Using the unnamed code at the PBEsol level, we calculated the formation energy, volume per atom and density of 14 crystals that contain nitrogen. The results are tabulated below.

```
crystal	formation energy (eV/atom)	volume per atom (Å³)	density (g/cm³)
ScAlBN3 (P3m1)	-1.009	10.114	3.4
Sc3Al3GaB5N12 (P31m)	-0.919	9.376	3.7
RbAlCuN2 (P-4m2)	-0.175	16.524	4.1
AlIn2B3N6 (P31m)	-0.283	9.610	5.4
Zr2NbSiN2 (Cm)	-0.898	15.125	6.1
Y3InN4 (C2/m)	-1.331	13.904	6.5
AlIn4Sb2N3 (Cm)	-0.091	19.603	6.5
Zr4VCr2N7 (C2/m)	-1.330	10.640	6.9
Zr3TiN4 (P4/mmm)	-1.882	11.266	7.0
Zr2CN (P-6m2)	-1.307	12.281	7.0
Zr4TaV3C4N4 (P3m1)	-0.703	10.883	7.7
TaVN2 (Cm)	-0.898	11.584	9.3
Ta5NbN6 (Cm)	-1.340	11.222	13.3
ZrW3N4 (Pm-3m)	-0.410	10.371	14.0
```

The volume per atom ranges from 9.376 Å³ for Sc3Al3GaB5N12 to 19.603 Å³ for AlIn4Sb2N3. The formation energy does not appear to follow the volume per atom in any consistent way here. The mean volume per atom is 9.700 Å³ among the 3 crystals that contain boron and 13.037 Å³ among the rest.

Calculations of this kind do not show whether all of these crystals can be made, and some of them exist only on paper.